A table of mean nearest-neighbour distance, band gap and density for crystals that contain sodium

Below are the mean nearest-neighbour distance, band gap and density of 11 crystals that contain sodium, obtained from rev-vdW-DF2 calculations in VASP 6.6.1.

```
crystal,structure,mean nearest-neighbour distance (Å),band gap (eV),density (g/cm³)
NaCl,rock salt,2.8024,5.08,2.2
Na4BrCl3,Pm-3m,2.8480,4.78,2.5
Na2BrCl,P4/mmm,2.8886,4.51,2.8
NaCl,Cmcm,2.7645,4.48,2.1
Na2CdCl2F2,P4/mmm,2.4896,2.95,2.6
Na2Te,antifluorite,3.1442,2.02,3.0
NaAgB2C2,P-3m1,1.9697,0.00,5.0
NaAlBrN,R3m,2.1199,0.00,2.6
NaC12,P6/mmm,1.5274,0.00,2.3
NaAlSi,P4/nmm,2.7464,0.00,2.1
Na4NCl,P-6m2,2.5707,0.00,2.0
```

Crystals that contain chlorine, 6 in number, average 3.63 eV in band gap, while the remainder average 0.40 eV. Ordered by band gap, the crystals fall roughly into the same order of mean nearest-neighbour distance. NaCl (rock salt) is an exception: its band gap is larger than that of Na2Te (5.08 eV against 2.02 eV), yet its mean nearest-neighbour distance is smaller (2.8024 Å against 3.1442 Å).

Not all of these crystals need be realizable, since calculations of this kind do not address synthesis, and some exist only on paper.